The density, maximum atomic spin moment and mean nearest-neighbour distance of crystals of two elements, as calculated

The following table holds calculated values of the density, maximum atomic spin moment and mean nearest-neighbour distance for 6 crystals of two elements. The calculations were done with AM05 in VASP. No calculation was needed for the mean atomic mass, since it follows from the formula.

```
crystal	structure	density (g/cm³)	max. spin moment of an atom (μB)	mean nearest-neighbour distance (Å)	mean atomic mass (u)
CoPt	CsCl type	16.25	1.9	2.5644	127.0
Co5Pd	P-6m2	9.95	1.7	2.4320	66.8
YNi5	P6/mmm	8.14	0.3	2.4563	63.7
FeNi3	Fm-3m	9.04	2.8	2.4009	58.0
Ti3Mn	Cu3Au type	5.43	2.2	2.7786	49.6
CrSi	zinc blende	3.40	2.2	2.3336	40.0
```

- The highest density in the table is found for CoPt (16.25 g/cm³), and the lowest for CrSi (3.40 g/cm³).
- The density and the mean atomic mass broadly rise together: the crystals with a higher density mostly have a higher mean atomic mass.
- An exception is seen with FeNi3 and YNi5: FeNi3 has the higher density (9.04 g/cm³ against 8.14 g/cm³), yet its mean atomic mass (58.0 u) is lower than that of YNi5 (63.7 u).
- The heavier atoms of YNi5 would by themselves give a higher density. This is outweighed, however, by a volume per atom of 13.00 Å³, against 10.65 Å³ for FeNi3, and since density is mean atomic mass divided by volume per atom, YNi5 ends up the less dense of the two.